Below, 9 films that contain selenium are compared by their electron affinity, minimum direct gap and ionisation energy. Every entry is a calculated result, obtained with HSE06@PBE in GPAW 26.7.0. The geometries used here come from an earlier relaxation with PBEsol.

```
crystal          crystal structure                     film  electron affinity (eV)  minimum direct gap (eV)  ionisation energy (eV)
Nb2SeCO2(100)                 P2_1                   10.9 Å                   5.233                    1.695                     6.8
TeSe5(100)                      C2                   21.1 Å                   4.840                    1.034                     5.7
Bi2Se3(100)                   Pnma                   17.5 Å                   4.108                    1.608                     5.6
AlGaSe3(010)                    Cm                    3.8 Å                   3.943                    1.811                     5.8
Mg3Te2Se(110)                    –  12 Å, Se at the surface                   3.696                    1.443                     5.0
Ga2SeS2(010)                    Cc                    6.6 Å                   3.573                    2.946                     6.5
Zn3Te2Se(11-20)               P3m1                    8.4 Å                   3.243                    2.613                     5.9
Mg3TeSeS(11-20)               P3m1                   10.6 Å                   3.091                    2.942                     6.0
BaSeO3(010)                 P2_1/m                    8.5 Å                   1.936                    5.050                     7.0
```

The minimum direct gap ranges from 1.034 eV for TeSe5(100) to 5.050 eV for BaSeO3(010). A larger minimum direct gap usually goes together with a smaller electron affinity in this table. The tendency does not hold for Nb2SeCO2(100) and Mg3Te2Se(110): Nb2SeCO2(100) has the larger minimum direct gap, 1.695 eV against 1.443 eV, but a larger electron affinity, 5.233 eV against 3.696 eV.